For 8 crystals that contain tin, we compute the transverse speed of sound, bulk modulus and elastic constant C44 with PET-OMat-S, using UPET, and collect the results in the table below.

| crystal | transverse speed of sound (km/s) | bulk modulus (GPa) | C44 (GPa) |
|---|---|---|---|
| HgSnSe2 (R-3m) | 0.9 | 49.7 | 4 |
| GaSnTe2 (P4/mmm) | 1.7 | 43.6 | 13 |
| NbSnPbC (P3m1) | 1.8 | 58.8 | 25 |
| GeSnO4 (F-43m) | 2.5 | 90.3 | 28 |
| LaCu3Sn2 (P6/mmm) | 1.8 | 75.4 | 32 |
| WSnS4 (P-4m2) | 2.3 | 55.0 | 32 |
| MgSnN2 (P3m1) | 3.5 | 111.3 | 50 |
| Si14GeSn (P-42m) | 4.4 | 80.5 | 67 |

- Crystals with a higher bulk modulus tend to have a higher transverse speed of sound as well.
- Compared with WSnS4, LaCu3Sn2 goes against the trend. It has a higher bulk modulus, 75.4 GPa instead of 55.0 GPa, and still its transverse speed of sound of 1.8 km/s is lower than the 2.3 km/s of WSnS4.
- MgSnN2 has the highest bulk modulus in the table (111.3 GPa), and GaSnTe2 has the lowest bulk modulus (43.6 GPa).